Crystals that contain lithium compared by formation energy, band gap and bulk modulus

What follows is a table of 8 crystals that contain lithium. For each, the formation energy, band gap and bulk modulus come from calculations with PBE, carried out in VASP 6.6.1.

```
crystal    structure  formation energy (eV/atom)  band gap (eV)  bulk modulus (GPa)
Li3Ag          Fm-3m                       -0.16           0.00                  26
LiInS         P4/mmm                       -0.57           0.00                  30
Li4MgBi3      I4/mmm                       -0.34           0.00                  31
LiInTeO         Pmm2                       -0.95           0.00                  35
LiIn2Pd      Heusler                       -0.45           0.00                  67
NaLiCu2O4        P-1                       -1.03           0.37                  69
Sr3LiTaO6       R-3c                       -2.84           3.86                  93
NaLiTa2O6     P4/mmm                       -2.62           2.30                 196
```

The highest formation energy belongs to Li3Ag (-0.16 eV/atom), while Sr3LiTaO6 has the lowest (-2.84 eV/atom). The band gap and the formation energy are broadly linked in an inverse way, in that crystals with a larger band gap mostly show a lower formation energy. On average, the formation energy is -1.86 eV/atom for the 4 crystals that contain oxygen and -0.38 eV/atom for the remaining ones. Band gaps from PBE generally fall short of the measured ones. A calculation of this sort does not reveal whether all of these crystals can be synthesised. Several may exist only on paper.